The table lists the distance to the site's neighbours and change in volume per atom of 12 point defects in crystals that contain caesium. All values were calculated with PET-OMat-S in UPET.

```
crystal      crystal structure                                                             defect  mean distance to neighbours (Å)  change in volume (%)
Cs2SnSe3                  C2/m                                                           8.33% Sr                           3.4588                 -2.54
Cs2Na2TeS                 P4mm                                         As-doped, cell of 24 atoms                           3.0783                  2.15
CsCdF3                    R-3m  Sr-doped, +3% biaxial strain in the (111) plane, cell of 40 atoms                           3.0065                 -1.29
Cs2ZrI6                  Fm-3m                                         Ti-doped, cell of 36 atoms                           2.7799                 -1.00
Cs3K2AgSb2                R-3m                                         Cd-doped, cell of 32 atoms                           2.7213                  1.45
Cs2LiLuCl6               Fm-3m                                         Sb-doped, cell of 40 atoms                           2.6704                  0.95
Cs3La3Si2I4                 Cc                                         Hf-doped, cell of 24 atoms                           2.6022                 -3.53
CsCoCl3               P6_3/mmc                                         Ga-doped, cell of 30 atoms                           2.3916                  0.40
CsAlO2                   Fd-3m                                         Zn-doped, cell of 32 atoms                           1.9524                  1.73
CsCuO2                    Cmcm                                                             25% Zn                           1.9380                  1.37
CsRbCl2O6                  R3m                                         Te-doped, cell of 30 atoms                           1.8644                 -1.14
CsCuC2                P4_2/mmc                                          N-doped, cell of 32 atoms                           1.1880                 -0.46
```

Sort the crystals by change in volume per atom. The distance to the site's neighbours then rises and falls without a clear trend. Of all the crystals, Cs2SnSe3 with 8.33% Sr has the largest distance to the site's neighbours. It is 3.4588 Å. At the other end stands N-doped CsCuC2, with 1.1880 Å.